The following 7 crystals of space group Pnma are listed with their mean nearest-neighbour distance and density, as calculated with MACE-MPA-0 in the program MACE 0.3.16. The column for mean atomic mass is derived from the formula rather than from the calculations.

```
crystal  mean atomic mass (u)  mean nearest-neighbour distance (Å)  density (g/cm³)
HfCrC                    80.8                               2.0433            10.29
Sr2Sn                    98.0                               3.3881             4.30
KNaTe                    63.2                               3.2791             3.06
AgAsS                    71.6                               2.3549             4.87
HfWC                    124.8                               2.1655            14.91
HfMoC                    95.5                               2.1525            11.32
InS                      73.4                               2.5985             5.11
```

Among these crystals, the density is highest for HfWC and lowest for KNaTe, at 14.91 g/cm³ and 3.06 g/cm³ respectively. On the whole, the crystals whose density is higher are those whose mean nearest-neighbour distance is smaller.

One counterexample is HfWC, whose density of 14.91 g/cm³ is higher than that of HfCrC (10.29 g/cm³), although its mean nearest-neighbour distance, 2.1655 Å, is larger than the 2.0433 Å of HfCrC. The series HfCrC 10.29 g/cm³, HfMoC 11.32 g/cm³, HfWC 14.91 g/cm³ differs only in one element, taken from successive rows of the same group. The density rises with each step. A mean density of 12.17 g/cm³ is found for the 3 crystals that contain carbon, against 4.33 g/cm³ for all other entries.